Crystals of two elements: formation energy, mean nearest-neighbour distance and density

For 12 crystals of two elements, the table gives the formation energy, mean nearest-neighbour distance and density calculated with PBE in VASP. No calculation is involved in the mean atomic mass, which is taken from the formula.

```
crystal	structure	formation energy (eV/atom)	mean atomic mass (u)	mean nearest-neighbour distance (Å)	density (g/cm³)
AlH3	Cmcm	-0.01	7.50	1.72	1.2
ScBe5	P6/mmm	-0.19	15.00	2.26	2.4
MgO	R-3m	-2.67	20.15	2.12	3.5
SiGe5	P-62m	0.02	65.21	2.44	4.7
Ce3Al	P6_3/mmc	-0.16	111.84	3.03	7.2
ZrCo2	cubic Laves	-0.33	69.70	2.58	8.5
Ta3Al5	Pmmm	-0.22	84.72	2.77	8.6
NiCu	R-3m	0.01	61.12	2.52	9.0
Cu5Hg	P3m1	0.20	86.39	2.57	10.2
NbRu2	cubic Laves	-0.03	98.35	2.70	10.5
IrRu2	I4/mcm	0.40	131.45	2.38	14.3
IrW	Pmma	-0.30	188.03	2.74	20.6
```

Of all entries, Ce3Al has the largest mean nearest-neighbour distance, at 3.03 Å, and AlH3 the smallest, at 1.72 Å. Crystals with a higher mean atomic mass mostly have a larger mean nearest-neighbour distance as well. Compared with ZrCo2, IrRu2 has the higher mean atomic mass (131.45 u against 69.70 u), yet its mean nearest-neighbour distance, at 2.38 Å against 2.58 Å, is smaller. NbRu2 and Ta3Al5 also run against the trend. With 98.35 u against 84.72 u, NbRu2 has the higher mean atomic mass, but its mean nearest-neighbour distance of 2.70 Å is smaller than the 2.77 Å found for Ta3Al5.